## Calculated defect formation energy and outward shift of the neighbours across point defects in crystals that contain oxygen

We computed defect formation energy and outward shift of the neighbours with MACE-MPA-0 in MACE 0.3.16 for 13 point defects in crystals that contain oxygen, and the table gives the results.

| crystal | crystal structure | defect | defect formation energy (eV) | mean outward shift of neighbours (Å) |
|---|---|---|---|---|
| HfGeO4 | I4_1/a | Hf-on-Ge antisite, cell of 24 atoms | −5.0 | 0.18 |
| CeHfO4 | C2/c | Ce-on-Hf antisite, cell of 24 atoms | 0.7 | 0.12 |
| Ta2Zn3O8 | C2/c | Ta-on-Zn antisite (site 1 of 2), cell of 26 atoms | 1.2 | −0.09 |
| Cd3SiO5 | P4/nmm | O vacancy (1-fold site), cell of 35 atoms | 3.0 | −0.50 |
| Na2SO4 | Cmcm | Na vacancy (4-fold site), cell of 27 atoms | 4.0 | 0.09 |
| SiGe2SnO8 | P2 | O vacancy (next to 1 Ge, 1 Si and 1 Sn), cell of 23 atoms | 4.1 | −0.04 |
| MgZn5O6 | P3m1 | O vacancy (site 4 of 6), cell of 35 atoms | 4.3 | −0.23 |
| InCuO2 | R-3m | In vacancy, cell of 27 atoms | 4.4 | 0.27 |
| MgSiO3 | Pnma | Si-on-Mg antisite, cell of 40 atoms | 4.7 | −0.04 |
| Al3GaO6 | R3 | O vacancy (site 2 of 2), cell of 39 atoms | 6.2 | −0.06 |
| Ca4Al6O13 | I-43m | O vacancy (4-fold site), cell of 45 atoms | 6.7 | 0.27 |
| GaInO3 | P6_3/mmc | Ga vacancy, cell of 29 atoms | 8.7 | 0.18 |
| BaSrTi2O6 | I4mm | Ti vacancy, cell of 29 atoms | 13.8 | 0.11 |

The outward shift of the neighbours and the defect formation energy appear to vary independently across this table. The 3 crystals that contain silicon have a mean outward shift of the neighbours of −0.19 Å, and the others one of 0.08 Å. A note on conventions: the defects are neutral, and atoms are exchanged with the pure elements.